### Crystals of space group R32 compared by band gaps

Using CP2K 2026.2 and the PBE method, we computed the band gaps for 10 crystals of space group R32, and the table gathers them in one place. One column is different in kind: the mean atomic mass is simply worked out from the formula of each crystal.

| crystal | mean atomic mass (u) | band gap (eV) |
|---|---|---|
| Ca2SiCO6 | 22 | 3.75 |
| SrTiAl2O6 | 29 | 1.84 |
| SrZrAl2O6 | 33 | 3.53 |
| LaAl2FeO6 | 34 | 0.83 |
| BaSc2TiO6 | 37 | 2.09 |
| Li2NbBiO6 | 41 | 1.36 |
| SrHfAl2O6 | 42 | 3.75 |
| Zn5Sn | 74 | 0.00 |
| Ru11W | 108 | 0.00 |
| Hf3W3Bi2 | 188 | 0.00 |

As a rule of thumb, the mean atomic mass runs against the band gap here. A crystal whose band gap is larger mostly has a mean atomic mass that is lower. Compare SrHfAl2O6 and SrTiAl2O6: the band gap is larger for SrHfAl2O6 (3.75 eV, against 1.84 eV), while the mean atomic mass is higher (42 u, against 29 u).